The maximum zone-centre phonon frequency without LO shift and minimum optical phonon frequency of crystals of space group P3m1

For 7 crystals of space group P3m1, the following table gives the maximum zone-centre phonon frequency without LO shift and minimum optical phonon frequency as calculated with PBEsol in Quantum ESPRESSO 7.5.

```
crystal    max. phonon at Γ, no LO shift (cm⁻¹)  min. optical phonon at Γ (cm⁻¹)
GaIn2As2P                                   315                               44
Si5Sn                                       483                               65
Si3Ge                                       491                               80
ScAlN2                                      660                              209
Al2GaInN4                                   801                               83
GaBN2                                      1050                              259
SiC3                                       1107                              318
```

On the whole, crystals with a higher maximum zone-centre phonon frequency without LO shift also have a higher minimum optical phonon frequency, though not every pair follows this. Al2GaInN4 goes against this: its maximum zone-centre phonon frequency without LO shift is higher than that of ScAlN2 (801 cm⁻¹ against 660 cm⁻¹), yet its minimum optical phonon frequency is lower (83 cm⁻¹ against 209 cm⁻¹).